Values of electron affinity and band gap are given for 15 films with (010) faces that contain phosphorus. All were calculated with r2SCAN in VASP 6.6.1.

```
crystal          crystal structure    film  electron affinity (eV)  band gap (eV)
GaIn2P3(010)                  Imm2   6.1 Å                    4.32           0.91
In4AsP3(010)                    Cm   8.4 Å                    3.80           1.73
AlGa2As2P(010)                  Cm   5.9 Å                    4.88           0.64
AlGaIn2P4(010)                  Cm  10.1 Å                    4.20           1.40
Al4GaAsP4(010)                  Cm   3.9 Å                    3.64           2.48
AlB3P2N2(010)                   Cm   4.6 Å                    4.80           0.70
In3SbAsP(010)                   Cm   6.6 Å                    4.42           0.68
Al3SbPN(010)                    Cm   3.6 Å                    3.63           2.15
AlGa3P2N2(010)                  Cm   5.3 Å                    4.33           1.23
AlGa3As2P2(010)                 Cm   9.8 Å                    4.29           1.18
Al5SbAs3P(010)                  Cm   6.1 Å                    4.99           0.48
AlIn2SbP2(010)                Imm2  10.7 Å                    4.14           0.67
Al3AsPN(010)                  Imm2   7.4 Å                    3.79           1.11
Ga3InAs2P2(010)                 Cm  10.0 Å                    4.12           1.20
Ga4InP5(010)                    Cm   3.9 Å                    3.62           2.16
```

Where the electron affinity is larger, the band gap is mostly smaller. An exception is AlGaIn2P4(010): its electron affinity is larger than that of Al3AsPN(010) (4.20 eV against 3.79 eV), but its band gap is larger (1.40 eV against 1.11 eV).